**Comparing films that contain zirconium by minimum direct gap, ionisation energy, electron affinity and surface energy**

Each row of the table is one of 11 films that contain zirconium, with its minimum direct gap, ionisation energy, electron affinity and surface energy as obtained from PBEsol calculations in VASP.

```
crystal	crystal structure	film	minimum direct gap (eV)	ionisation energy (eV)	electron affinity (eV)	surface energy (J/m²)
BaLa2ZrO6(001)	P2_1/c	6.0 Å	2.87	4.782	1.96	0.8
ZrHfO4(010)	Pmmn	7.2 Å	3.58	5.898	2.38	1.1
ZrSO(001)	P2_13	8.5 Å	2.21	4.876	2.90	1.5
ZrSe2(100)	Pca2_1	10.0 Å	0.92	4.108	3.31	0.9
ZrSiO4(110)	I4_1/amd	7.0 Å	4.29	7.809	3.61	1.3
ZrTiPb2O6(010)	Amm2	4.0 Å	1.35	4.998	3.67	1.1
Ce2ZrO6(10-10)	P-3m1	6.5 Å	1.98	5.707	3.72	1.3
Zr2N2O(001)	Pnma	8.4 Å	2.02	5.426	3.74	2.1
Zr4P4C(100)	I4/mmm	4.6 Å	0.51	4.303	3.79	0.8
ZrTiO4(010)	P2/c	5.1 Å	3.71	8.059	4.34	0.6
ZrSnO4(001)	I4_1/amd	3.4 Å	0.78	6.353	5.57	1.4
```

Looking at the surface energy column, Zr2N2O(001) comes out on top with 2.1 J/m² and ZrTiO4(010) at the bottom with 0.6 J/m². There is no clear connection here between the surface energy and the ionisation energy.